Table of Fermi velocity and density of states near the Fermi level for a set of crystals of space group Imm2

The table below lists the Fermi velocity and density of states near the Fermi level of 15 crystals of space group Imm2, as calculated with LDA in FLEUR MaX-R8.1. The structures used here were relaxed beforehand with PBEsol. It should be stated that the mean atomic mass follows from the formula alone and is not a calculated quantity.

\begin{tabular}{lrrr}
\hline
crystal & mean atomic mass (u) & mean Fermi velocity (×10⁵ m/s) & DOS within 0.2 eV of the Fermi level (states/eV per atom) \\
\hline
Cu3Pt & 96.43 & 6.22 & 0.404 \\
IrRu3 & 123.86 & 6.11 & 0.783 \\
TaWN2 & 98.20 & 5.63 & 0.336 \\
TaMoN2 & 76.23 & 5.09 & 0.340 \\
Al3Co & 34.97 & 4.56 & 0.347 \\
TiNbMo2 & 83.17 & 4.43 & 0.838 \\
PtRu3 & 124.57 & 3.98 & 1.057 \\
CoRu3 & 90.54 & 3.69 & 1.127 \\
VNiPt & 101.57 & 3.63 & 0.789 \\
CoCu3 & 62.39 & 3.16 & 0.736 \\
CoNiPt & 104.24 & 3.10 & 1.004 \\
CoAg3 & 95.64 & 2.68 & 1.011 \\
FeCoPt & 103.29 & 2.49 & 1.380 \\
CrCoCu & 58.16 & 2.47 & 0.956 \\
NiCuRu & 74.44 & 2.09 & 1.489 \\
\hline
\end{tabular}

In general, the higher the Fermi velocity, the lower the density of states near the Fermi level, with some exceptions. This does not hold for CoRu3 and CrCoCu. The Fermi velocity is 3.69 ×10⁵ m/s for CoRu3 and 2.47 ×10⁵ m/s for CrCoCu, while the density of states near the Fermi level is 1.127 states/eV per atom and 0.956 states/eV per atom, so the density of states near the Fermi level of CoRu3 is higher. The tendency is not followed by IrRu3 and Al3Co either. For IrRu3 the Fermi velocity is 6.11 ×10⁵ m/s and for Al3Co it is 4.56 ×10⁵ m/s, so that IrRu3 has the higher Fermi velocity. Its density of states near the Fermi level, however, is higher: 0.783 states/eV per atom for IrRu3 against 0.347 states/eV per atom for Al3Co. Of the crystals in the table, Cu3Pt has the highest Fermi velocity, at 6.22 ×10⁵ m/s, and NiCuRu the lowest, at 2.09 ×10⁵ m/s. A distinction can be drawn between the 7 crystals that contain cobalt, with a mean Fermi velocity of 3.16 ×10⁵ m/s, and the rest, with 4.65 ×10⁵ m/s.